Calculations with SevenNet-l3i5, carried out in SevenNet 0.13.0, provide the distance to the site's neighbours and substitution energy of the 12 aluminium-doped crystals listed below.

```
crystal      crystal structure                                                                defect  mean distance to neighbours (Å)  substitution energy (eV)
FeCo2Ge                Heusler                                            Al-doped, cell of 32 atoms                           2.4781                    -0.701
Cr2CuSe4                spinel                                            Al-doped, cell of 28 atoms                           2.4199                    -1.413
Si2CO2                       –                                     Al-doped, sheet, cell of 20 atoms                           1.8783                    -0.872
SiGeSn2O8                 Cmmm                                            Al-doped, cell of 24 atoms                           1.9519                    -2.603
CaCu2O3                   Pmmn                                            Al-doped, cell of 24 atoms                           1.8182                    -4.656
TiSiO4                      C2                                            Al-doped, cell of 36 atoms                           1.7485                     1.308
MgZnO2                    P3m1  Al-doped, −1.5% biaxial strain in the (0001) plane, cell of 36 atoms                           1.8031                    -0.562
MnZnNi6                 P4/mmm                                            Al-doped, cell of 32 atoms                           2.5126                    -1.194
CoSi2                     R-3m  Al-doped, −2.25% biaxial strain in the (111) plane, cell of 24 atoms                           2.4840                     2.629
SiGe3C                     R3m                                            Al-doped, cell of 40 atoms                           2.4531                    -0.119
Cd2Hg2Te3Se                R3m                                            Al-doped, cell of 32 atoms                           2.6830                    -0.668
MoSi2                   I4/mmm                                            Al-doped, cell of 27 atoms                           2.6332                    -0.037
```

The values of substitution energy do not follow those of distance to the site's neighbours in any recognizable pattern here. At 2.629 eV, the substitution energy of Al-doped CoSi2 is the highest in this set. That of Al-doped CaCu2O3, at -4.656 eV, is the lowest.